Minimum direct gaps for a set of crystals that contain antimony

For 13 crystals that contain antimony we calculated the minimum direct gaps with G0W0@PBE, running VASP 6.6.1, and the results are summarised below. The geometries used here come from an earlier relaxation with PBEsol. Unlike the other columns, the mean atomic mass comes straight from the formula rather than from the calculations.

| crystal | minimum direct gap (eV) | mean atomic mass (u) |
|---|---|---|
| TiIrSb (half-Heusler) | 2.237 | 120.62 |
| NaSbTe2 (P3m1) | 0.610 | 99.99 |
| Ca2SbI (P3m1) | 2.721 | 82.20 |
| SrMg2Sb2 (P-3m1) | 2.201 | 75.95 |
| Al3GaSb3As (Cm) | 1.150 | 73.86 |
| LiSbSe2 (P3m1) | 0.655 | 71.66 |
| LiZnSb (half-Heusler) | 1.461 | 64.69 |
| Mg3Sb2 (P-3m1) | 1.692 | 63.29 |
| Al4Sb3P (P-43m) | 1.423 | 63.02 |
| K3Sb (P6_3/mmc) | 0.831 | 59.76 |
| Al3Sb2P (I-4m2) | 1.505 | 59.24 |
| Al4Sb2AsP (Pmm2) | 1.269 | 57.17 |
| KLi2Sb (Heusler) | 2.682 | 43.68 |

The largest minimum direct gap belongs to Ca2SbI (2.721 eV), the smallest minimum direct gap to NaSbTe2 (0.610 eV). Knowing the minimum direct gap of a crystal here says little about its mean atomic mass. Although their minimum direct gaps are close, at 2.721 eV for Ca2SbI and 2.682 eV for KLi2Sb, the mean atomic masses differ clearly: 82.20 u against 43.68 u.